Below are the minimum direct gaps of 8 crystals of space group P2_1/c that contain oxygen. The values are results of PBE0@PBE calculations carried out with GPAW 26.7.0. The geometries were taken from earlier relaxations with PBEsol. Values of the mean atomic mass follow from the composition and were not obtained from the calculations.

| crystal | mean atomic mass (u) | minimum direct gap (eV) |
|---|---|---|
| NbNO | 41.0 | 3.826 |
| WTeO6 | 50.9 | 4.160 |
| Sn2P2O7 | 37.4 | 5.074 |
| Sr2CaWO6 | 49.5 | 5.764 |
| Sr2ZnWO6 | 52.0 | 5.852 |
| GeTe2O6 | 47.1 | 6.134 |
| ZrHfO4 | 55.6 | 6.441 |
| HfO2 | 70.2 | 6.707 |

- The minimum direct gap ranges from 3.826 eV for NbNO to 6.707 eV for HfO2.
- For most crystals in the table, a larger minimum direct gap corresponds to a higher mean atomic mass.
- The trend is broken by GeTe2O6 and WTeO6. With 6.134 eV, GeTe2O6 has a larger minimum direct gap than WTeO6 with 4.160 eV, but the mean atomic mass of GeTe2O6 (47.1 u) is lower than that of WTeO6 (50.9 u).